The mean nearest-neighbour distance and bulk modulus of crystals that contain silicon

Here are 8 crystals that contain silicon, each with its mean nearest-neighbour distance and bulk modulus as calculated by PBEsol. The calculations were run in VASP.

```
crystal	mean nearest-neighbour distance (Å)	bulk modulus (GPa)
SiSb2 (Pa-3)	2.752	64.20
TaPtSi (Pnma)	2.464	243.90
CoRuSi (half-Heusler)	2.354	221.50
Ni7Si4 (P-6m2)	2.289	207.20
Si3N4 (I-43d)	1.748	261.05
CaSi2 (P4_332)	2.590	67.54
Si2Sn (P3m1)	2.467	68.81
Zr2SiGeS2 (P-4m2)	2.612	137.40
```

Of all the crystals in the table, SiSb2 has the largest mean nearest-neighbour distance, at 2.752 Å, and Si3N4 has the smallest, at 1.748 Å. There is a general tendency in the table for a higher bulk modulus to go along with a smaller mean nearest-neighbour distance. Compare TaPtSi and Ni7Si4: the bulk modulus is higher for TaPtSi (243.90 GPa, against 207.20 GPa), while the mean nearest-neighbour distance is larger (2.464 Å, against 2.289 Å).